The data cover 12 crystals of space group Cm that contain phosphorus. For each one the table gives the transverse speed of sound, shear modulus and minimum optical phonon frequency. We calculated them with PET-OMAD-S, using UPET 0.3.1.

```
crystal     transverse speed of sound (km/s)  shear modulus (GPa)  min. optical phonon at Γ (cm⁻¹)
Ga5AsP4                                3.159                 44.1                             72.6
GaB4P5                                 5.446                102.0                            116.0
Al5AsP4                                3.944                 41.2                             89.0
Al2In3SbP4                             2.696                 31.2                             54.7
Al6AsP5                                3.995                 41.5                             81.2
Al2GaAs2P                              3.137                 37.8                             78.6
In6AsP5                                2.500                 30.7                             49.6
In5AsP4                                2.476                 30.3                             53.1
Al2In4PN5                              3.092                 54.1                             66.9
In4SbAs2P                              2.076                 23.5                             37.0
In6SbAs3P2                             2.148                 24.9                             35.9
Al2B3P4N                               3.237                 25.6                             44.9
```

The minimum optical phonon frequency is highest for GaB4P5 and lowest for In6SbAs3P2. The values are 116.0 cm⁻¹ and 35.9 cm⁻¹. Crystals with a higher minimum optical phonon frequency mostly have a higher shear modulus as well. There are exceptions. One exception is Al5AsP4. It has a higher minimum optical phonon frequency than Al2In4PN5 (89.0 cm⁻¹ against 66.9 cm⁻¹), but its shear modulus is lower (41.2 GPa against 54.1 GPa). Of the crystals listed, 3 contain gallium. On average their minimum optical phonon frequency is 89.1 cm⁻¹. The other crystals average 56.9 cm⁻¹.